## Sheets that contain selenium, computed ionisation energy and electron affinity

The table lists ionisation energy and electron affinity for 11 sheets that contain selenium, calculated with PBE0@PBE in GPAW. Geometry came from a prior PBE+D3(BJ) relaxation.

```
crystal                     form  ionisation energy (eV)  electron affinity (eV)
Sn2SeS3             single layer                    7.35                    4.68
Bi4Se3S3            single layer                    6.83                    4.66
Bi2TeSe2                3 layers                    6.03                    4.42
HfSe2       parallel, Se over Se                    6.27                    4.42
ZrHf2Se4S2          single layer                    6.45                    4.41
Hf2Se3S             single layer                    6.41                    4.41
BiSbTeSe2               2 layers                    5.75                    4.35
Bi4Te2Se3S          single layer                    6.18                    4.32
BiSbTe2Se               3 layers                    5.15                    4.24
GaInSe2                 2 layers                    6.39                    4.05
As2Se3                  2 layers                    5.75                    3.95
```

The table shows a tendency for electron affinity to follow ionisation energy. Crystals with a higher ionisation energy mostly have a larger electron affinity. GaInSe2 and Bi2TeSe2 break the pattern. Ionisation energy: 6.39 eV for GaInSe2, 6.03 eV for Bi2TeSe2. Electron affinity: 4.05 eV for GaInSe2, 4.42 eV for Bi2TeSe2, so the electron affinity of GaInSe2 is smaller. Of all entries, Sn2SeS3 shows the largest electron affinity (4.68 eV) and As2Se3 the smallest (3.95 eV). For the 5 crystals that contain sulfur, the mean electron affinity comes to 4.50 eV. The other crystals give 4.24 eV.